Calculated defect formation energy, maximum shift of a host atom and outward shift of the neighbours of nitrogen vacancies

For 7 nitrogen vacancies we compute the defect formation energy, maximum shift of a host atom and outward shift of the neighbours with PBEsol in the unnamed code. The table gives the values.

| crystal | crystal structure | defect | defect formation energy (eV) | max. shift of a host atom (Å) | mean outward shift of neighbours (Å) |
|---|---|---|---|---|---|
| GaInN2 | P3m1 | N vacancy (site 2 of 6), cell of 35 atoms | 1.6 | 0.196 | -0.064 |
| SiGe5N8 | Cc | N vacancy (site 5 of 8), cell of 27 atoms | 3.5 | 0.250 | -0.080 |
| Ti3AlN4 | P3m1 | N vacancy (site 3 of 4), cell of 31 atoms | 4.2 | 0.143 | -0.022 |
| Nb5C2N3 | P-6m2 | N vacancy (site 2 of 2), cell of 39 atoms | 4.4 | 0.024 | 0.024 |
| ScAlN2 | P4/mmm | N vacancy (next to 4 Al and 2 Sc), cell of 31 atoms | 3.4 | 0.192 | 0.069 |
| AlGa3In4N8 | Cm | N vacancy (site 2 of 8), cell of 31 atoms | 1.3 | 0.237 | -0.120 |
| Ga6PN5 | Cm | N vacancy (site 2 of 5), cell of 23 atoms | 2.8 | 0.444 | -0.101 |

The maximum shift of a host atom spans from 0.024 Å for the N vacancy in Nb5C2N3 to 0.444 Å for the N vacancy in Ga6PN5. The table shows a tendency for the maximum shift of a host atom to decrease as the outward shift of the neighbours increases. A case that does not fit is the comparison of the N vacancy in SiGe5N8 (outward shift of the neighbours -0.080 Å, maximum shift of a host atom 0.250 Å) with the N vacancy in AlGa3In4N8 (outward shift of the neighbours -0.120 Å, maximum shift of a host atom 0.237 Å), where the larger outward shift of the neighbours is accompanied by a larger maximum shift of a host atom. The mean maximum shift of a host atom is 0.292 Å among the 3 crystals that contain gallium and 0.152 Å among the others.

The defect energies refer to neutral defects, with atoms exchanged with the pure elements.